For 9 point defects in crystals that contain sulfur, the table gives the substitution energy, change in volume per atom and density of states near the Fermi level obtained from rev-vdW-DF2 calculations in VASP 6.6.1.

| crystal | crystal structure | defect | substitution energy (eV) | change in volume (%) | DOS within 0.4 eV of the Fermi level (states/eV per atom) |
|---|---|---|---|---|---|
| NbVSe2S2 | P3m1 | Br-doped, cell of 24 atoms | -0.268 | 1.37 | 0.65 |
| NbMoSe2S2 | P-6m2 | V-doped, cell of 24 atoms | 0.159 | -0.23 | 0.61 |
| TaReMo2S8 | Pmm2 | N-doped, cell of 24 atoms | 1.361 | -0.65 | 0.42 |
| HfWTe3S | P3m1 | V-doped, cell of 24 atoms | 1.452 | -2.51 | 0.53 |
| VS2 | P6_3/mmc | Sc-doped, cell of 24 atoms | -0.107 | 2.80 | 0.60 |
| Pt4Se5S3 | P3m1 | Sb-doped, cell of 36 atoms | 0.747 | 2.31 | 0.23 |
| TaMoS4 | P-6m2 | Cl-doped, cell of 24 atoms | 0.647 | -0.98 | 0.46 |
| NbSnS4 | P3m1 | In-doped, cell of 24 atoms | 2.056 | 3.45 | 0.24 |
| Ta2CuS4 | P3m1 | C-doped, cell of 28 atoms | 3.964 | -0.98 | 0.44 |

In general, a higher density of states near the Fermi level goes with a lower substitution energy in this table. Compare C-doped Ta2CuS4 and Sb-doped Pt4Se5S3. Although the density of states near the Fermi level of C-doped Ta2CuS4 is higher (0.44 states/eV per atom against 0.23 states/eV per atom), its substitution energy (3.964 eV) is higher than the 0.747 eV of Sb-doped Pt4Se5S3. The 3 crystals that contain selenium have a mean substitution energy of 0.213 eV, the others one of 1.562 eV. Defect energies here refer to neutral defects, with atoms exchanged with the pure elements.